# Point defects in crystals that contain oxygen: maximum atomic spin moment and gap between filled and empty levels

Here are maximum atomic spin moment and gap between filled and empty levels of 11 point defects in crystals that contain oxygen. Every number comes from an HSE06+D3(BJ)-ATM calculation in the unnamed plane-wave code. Geometries come from an earlier relaxation with PBEsol.

| crystal | crystal structure | defect | max. spin moment of an atom (μB) | gap between filled and empty levels (eV) |
|---|---|---|---|---|
| Zn2CuAs2O8 | P-1 | Sn-doped, cell of 26 atoms | 0.74 | 1.246 |
| SnO2 | Pbca | Sn vacancy, cell of 47 atoms | 0.75 | 0.757 |
| HfSiO4 | Cmmm | 12.5% P | 0.35 | 0.755 |
| Si2CO6 | C2 | 25% B | 0.23 | 0.749 |
| Sc2Zn2GaInO8 | Cm | Sc vacancy (site 1 of 2), cell of 27 atoms | 0.73 | 0.539 |
| LaScO3 | Pnma | La vacancy, cell of 39 atoms | 0.61 | 0.188 |
| LaSc2RuO6 | R3 | Sn-doped, cell of 40 atoms | 0.44 | 0.164 |
| Ba2TaAlO6 | Fm-3m | Al vacancy, cell of 39 atoms | 0.41 | 0.000 |
| TiSi2O6 | C2 | Ga-doped, cell of 36 atoms | 0.16 | 0.000 |
| MgZnO2 | R-3m | Zn vacancy, −1.5% biaxial strain in the (0001) plane, cell of 27 atoms | 0.20 | 0.000 |
| ZnO | rock salt | Zn vacancy, cell of 53 atoms | 0.15 | 0.000 |

The largest maximum atomic spin moment in the table belongs to the Sn vacancy in SnO2 (0.75 μB), the smallest to the Zn vacancy in ZnO (0.15 μB). Sorting by maximum atomic spin moment roughly sorts by gap between filled and empty levels as well, with a larger maximum atomic spin moment usually meaning a larger gap between filled and empty levels. The tendency breaks for the La vacancy in LaScO3 and HfSiO4 with 12.5% P. Although the maximum atomic spin moment of the La vacancy in LaScO3 (0.61 μB) is larger than that of HfSiO4 with 12.5% P (0.35 μB), the gap between filled and empty levels of the La vacancy in LaScO3 (0.188 eV) is smaller than that of HfSiO4 with 12.5% P (0.755 eV). 3 of the crystals contain silicon. Their mean maximum atomic spin moment is 0.25 μB, compared with 0.50 μB for the rest. The maximum atomic spin moment of Sn-doped Zn2CuAs2O8 (0.74 μB) is close to that of the Sc vacancy in Sc2Zn2GaInO8 (0.73 μB). Their gap between filled and empty levels values, 1.246 eV and 0.539 eV, are not.